This table collects calculated degree of spin polarisation near the Fermi level and maximum atomic spin moment for 8 crystals that contain tellurium, obtained with PBE in GPAW. The crystal structures were relaxed beforehand with a different method, PBEsol.

```
crystal   structure  degree of spin polarisation (%)  max. spin moment of an atom (μB)
CaMn2Te3      P-3m1                             10.2                             4.165
NaNiTe2        C2/c                             13.6                             0.171
MnPtTe2        Pmma                             15.4                             3.016
CrPtTe4       P-3m1                             17.8                             2.719
MnTe      rock salt                             35.7                             3.797
Mn2TeSe       P-4m2                             37.4                             4.158
VBiTe4         C2/m                             42.1                             1.423
RbMnTe2       I-4m2                            100.0                             3.681
```

Of all entries, RbMnTe2 has the highest degree of spin polarisation near the Fermi level, 100.0 %, and CaMn2Te3 the lowest, 10.2 %. Sorting by maximum atomic spin moment gives no clear order in degree of spin polarisation near the Fermi level.